Crystals that contain tin: elastic constant C13 and density

The following table gathers 8 crystals that contain tin. For each of them, the elastic constant C13 and density were obtained by calculation with SevenNet-l3i5+D3(BJ) in SevenNet 0.13.0.

```
crystal       structure  C13 (GPa)  density (g/cm³)
Sn3SeS5            P3m1       15.0             4.74
SnPbBr6            P312        4.5             4.82
ZrHfSn2Se2S6       P3m1       13.4             5.17
TiSnSe4            P3m1       15.7             5.66
Ba2ZrSnO6        P4/mmm       82.4             6.52
SiSnS4            P-4m2       11.9             3.30
SiGeSn2O8         I-4m2      130.3             5.73
TiSnPb2O6        P4/mmm      100.5             8.63
```

A higher density mostly goes together with a higher elastic constant C13 in this table, although some crystals depart from this. SnPbBr6 is an exception: its density is higher than that of Sn3SeS5 (4.82 g/cm³ against 4.74 g/cm³), yet its elastic constant C13 is lower, 4.5 GPa against 15.0 GPa.